**Crystals that contain barium: mean nearest-neighbour distance, bulk modulus and shear modulus**

The values in the following table, the mean nearest-neighbour distance, bulk modulus and shear modulus of 15 crystals that contain barium, were obtained from PET-OMat-S calculations in UPET 0.3.1.

| crystal | structure | mean nearest-neighbour distance (Å) | bulk modulus (GPa) | shear modulus (GPa) |
|---|---|---|---|---|
| CsKBa4As2Br4 | Imm2 | 3.363 | 20 | 10.0 |
| BaPb2S3 | P-3m1 | 3.062 | 47 | 25.9 |
| Cs2BaHfS4 | P-3m1 | 2.986 | 24 | 12.0 |
| BaAg2Se2 | I4/mmm | 2.928 | 47 | 17.4 |
| BaZrPI | R3m | 2.875 | 41 | 20.7 |
| BaCuSn3 | I4mm | 2.874 | 47 | 16.5 |
| BaCaLi2As2 | P-3m1 | 2.849 | 40 | 29.4 |
| Ba4SnPb3S8 | P1 | 2.841 | 28 | 14.4 |
| BaSrIn4P4 | P-3m1 | 2.767 | 48 | 32.6 |
| Ba2NbAlSe6 | P4/mmm | 2.742 | 55 | 27.7 |
| BaNiPdAs2 | P2/m | 2.626 | 50 | 24.4 |
| BaZrO3 | cubic perovskite | 2.293 | 148 | 91.5 |
| BaNbO3 | cubic perovskite | 2.248 | 160 | 84.0 |
| Ba2MnMoO6 | Fm-3m | 2.166 | 117 | 60.3 |
| BaFe2PbO6 | P4/mmm | 2.141 | 123 | 69.2 |

Crystals with a higher bulk modulus tend to have a smaller mean nearest-neighbour distance. Not every pair fits, however. Compared with Ba4SnPb3S8, BaPb2S3 has the higher bulk modulus, 47 GPa against 28 GPa, and still its mean nearest-neighbour distance of 3.062 Å is larger than the 2.841 Å of Ba4SnPb3S8. The mean nearest-neighbour distance ranges from 2.141 Å for BaFe2PbO6 up to 3.363 Å for CsKBa4As2Br4.